The table lists the surface energy and mean nearest-neighbour distance of 9 films with (010) faces that contain carbon. The values were calculated with PET-OMAD-S in UPET 0.3.1.

```
crystal            crystal structure    film  surface energy (J/m²)  mean nearest-neighbour distance (Å)
Si5SnC2(010)                      Cm   3.6 Å                  1.024                               1.9446
LaCO(010)                       C2/m   5.9 Å                  0.696                               1.9645
Ta2NbCN2(010)                   Amm2   4.6 Å                  3.124                               1.9750
Hf2V2CN3(010)                   C2/m   4.6 Å                  2.643                               2.0507
ZrTiW2C4(010)                   C2/m   6.2 Å                  3.175                               2.0655
HfTiMo2C4(010)                  C2/m   4.7 Å                  3.217                               2.0932
HfTa2V2C5(010)                  Immm   8.8 Å                  1.451                               2.0934
Zr3Ti2VC6(010)                  C2/m  14.3 Å                  3.350                               2.1179
Zr3Hf3SiC2N3(010)                 Cm  10.0 Å                  3.217                               2.1794
```

The lowest surface energy is found for LaCO(010), with 0.696 J/m². The highest is found for Zr3Ti2VC6(010), with 3.350 J/m². Most crystals with a higher surface energy also show a larger mean nearest-neighbour distance. The tendency does not hold for Ta2NbCN2(010) and HfTa2V2C5(010). The surface energy of Ta2NbCN2(010) is higher: 3.124 J/m² against 1.451 J/m². But its mean nearest-neighbour distance is smaller: 1.9750 Å against 2.0934 Å.